**Table of minimum direct gap and electron affinity for films that contain phosphorus**

Each row gives the minimum direct gap and electron affinity of one of 11 films that contain phosphorus, as calculated with MS2 in GPAW 26.7.0. The crystal structures were relaxed beforehand with PBE.

| crystal | crystal structure | film | minimum direct gap (eV) | electron affinity (eV) |
|---|---|---|---|---|
| AlGaPN(11-20) | R3m | 7.1 Å | 1.270 | 4.38 |
| GaP(11-20) | wurtzite | 7.8 Å | 2.185 | 3.77 |
| Ga2SbP(110) | Pmn2_1 | 10.7 Å | 1.136 | 3.96 |
| AlGa3As2P2(010) | Cm | 4.0 Å | 2.273 | 3.68 |
| Ga4As3P(010) | Cm | 8.0 Å | 1.662 | 4.01 |
| Al2GaP3(11-20) | P3m1 | 7.8 Å | 1.820 | 4.24 |
| GaAlP2(11-20) | P3m1 | 7.8 Å | 2.224 | 3.85 |
| AlGa2P3(010) | Imm2 | 11.7 Å | 2.050 | 4.35 |
| AlP(10-10) | wurtzite | 6.7 Å | 2.611 | 3.84 |
| AlGaInP3(010) | Cm | 4.0 Å | 2.438 | 3.64 |
| Al2GaAs2P(010) | Cm | 6.0 Å | 0.820 | 5.00 |

- Crystals with a larger electron affinity mostly have a smaller minimum direct gap.
- The tendency fails for AlGa2P3(010) and Ga2SbP(110). Although AlGa2P3(010) has the larger electron affinity (4.35 eV against 3.96 eV), its minimum direct gap is larger (2.050 eV against 1.136 eV).
- The trend fails for AlP(10-10) and AlGa3As2P2(010) as well: although AlP(10-10) has the larger electron affinity of the two (3.84 eV, compared with 3.68 eV for AlGa3As2P2(010)), its minimum direct gap of 2.611 eV is larger than the 2.273 eV of AlGa3As2P2(010).
- Nearly equal electron affinity does not mean nearly equal minimum direct gap. For AlGaPN(11-20) and AlGa2P3(010) the electron affinity is 4.38 eV and 4.35 eV, the minimum direct gap 1.270 eV and 2.050 eV.